**Calculated ionisation energy, minimum direct gap, mean nearest-neighbour distance and surface energy of films with (010) faces that contain selenium**

The table below holds the ionisation energy, minimum direct gap, mean nearest-neighbour distance and surface energy of 11 films with (010) faces that contain selenium, obtained from HSE06 calculations performed in the unnamed plane-wave code.

<table>
<tr><th>crystal</th><th>crystal structure</th><th>film</th><th>ionisation energy (eV)</th><th>minimum direct gap (eV)</th><th>mean nearest-neighbour distance (Å)</th><th>surface energy (J/m²)</th></tr>
<tr><td>Mg6Se5S(010)</td><td>C2/m</td><td>5.7 Å</td><td>5.08</td><td>1.1</td><td>2.6202</td><td>0.869</td></tr>
<tr><td>Zn4CdTeSe4(010)</td><td>Imm2</td><td>8.2 Å</td><td>5.53</td><td>1.9</td><td>2.4673</td><td>0.308</td></tr>
<tr><td>SrAgBiSe3(010)</td><td>P2_1/m</td><td>8.4 Å</td><td>5.65</td><td>2.1</td><td>2.7174</td><td>0.397</td></tr>
<tr><td>Cd4HgTe4Se(010)</td><td>Imm2</td><td>11.4 Å</td><td>5.71</td><td>1.5</td><td>2.7430</td><td>0.256</td></tr>
<tr><td>Ag2SnTe2Se(010)</td><td>Cmc2_1</td><td>6.7 Å</td><td>5.80</td><td>1.7</td><td>2.6824</td><td>0.108</td></tr>
<tr><td>Ag2SiSe3(010)</td><td>Cmc2_1</td><td>10.8 Å</td><td>5.96</td><td>2.2</td><td>2.3612</td><td>0.195</td></tr>
<tr><td>InCdAgSe3(010)</td><td>Cm</td><td>4.3 Å</td><td>6.03</td><td>2.4</td><td>2.5451</td><td>0.233</td></tr>
<tr><td>Mg2Cd3Te3Se2(010)</td><td>Cm</td><td>6.7 Å</td><td>6.03</td><td>2.7</td><td>2.6365</td><td>0.334</td></tr>
<tr><td>ZnGaAgSe3(010)</td><td>Cm</td><td>8.0 Å</td><td>6.24</td><td>2.5</td><td>2.4194</td><td>0.257</td></tr>
<tr><td>Mg2CdSe3(010)</td><td>Cc</td><td>19.0 Å</td><td>6.73</td><td>3.0</td><td>2.5648</td><td>0.408</td></tr>
<tr><td>Mg2CdSeS2(010)</td><td>Cmc2_1</td><td>7.1 Å</td><td>6.84</td><td>3.5</td><td>2.4166</td><td>0.457</td></tr>
</table>

Crystals with a larger minimum direct gap tend to have a higher ionisation energy as well. The trend does not hold for Zn4CdTeSe4(010) and Cd4HgTe4Se(010). Although the minimum direct gap of Zn4CdTeSe4(010) is larger (1.9 eV versus 1.5 eV), its ionisation energy, 5.53 eV, is lower than that of Cd4HgTe4Se(010), 5.71 eV. The comparison of SrAgBiSe3(010) with Ag2SnTe2Se(010) shows the same kind of deviation, as SrAgBiSe3(010) has a larger minimum direct gap, 2.1 eV compared with 1.7 eV, and nevertheless a lower ionisation energy, 5.65 eV compared with 5.80 eV. Mg2CdSeS2(010) has the highest ionisation energy in the table at 6.84 eV, while Mg6Se5S(010) has the lowest at 5.08 eV.